Density of states near the Fermi level, change in volume per atom and distance to the site's neighbours of point defects in crystals that contain tungsten

The table that follows gathers 6 point defects in crystals that contain tungsten together with their density of states near the Fermi level, change in volume per atom and distance to the site's neighbours. The values are not measured but calculated, with PBEsol as implemented in the unnamed code.

| crystal | crystal structure | defect | DOS within 0.4 eV of the Fermi level (states/eV per atom) | change in volume (%) | mean distance to neighbours (Å) |
|---|---|---|---|---|---|
| WMo | CsCl type | 12.5% Pb | 0.55 | 2.7 | 2.819 |
| WSi2 | I4/mmm | Bi-doped, cell of 48 atoms | 0.15 | 2.1 | 2.736 |
| WMoSi2Ge2 | Amm2 | Zr-doped, cell of 36 atoms | 0.25 | 1.6 | 2.707 |
| Ta2NbW5 | P2/m | 25% Hf | 0.65 | 0.8 | 2.797 |
| W | bcc | Ta-doped, cell of 32 atoms | 0.51 | 0.3 | 2.751 |
| WP2 | Cmc2_1 | 12.5% C | 0.25 | -4.7 | 1.870 |

No crystal in the table exceeds WMo with 12.5% Pb in distance to the site's neighbours (2.819 Å), and none falls below WP2 with 12.5% C (1.870 Å). By and large, density of states near the Fermi level and distance to the site's neighbours move in the same direction in this table. Consider WP2 with 12.5% C and Bi-doped WSi2. The density of states near the Fermi level is 0.25 states/eV per atom for WP2 with 12.5% C and 0.15 states/eV per atom for Bi-doped WSi2, so WP2 with 12.5% C has the higher density of states near the Fermi level. Its distance to the site's neighbours, however, is smaller: 1.870 Å, as against 2.736 Å.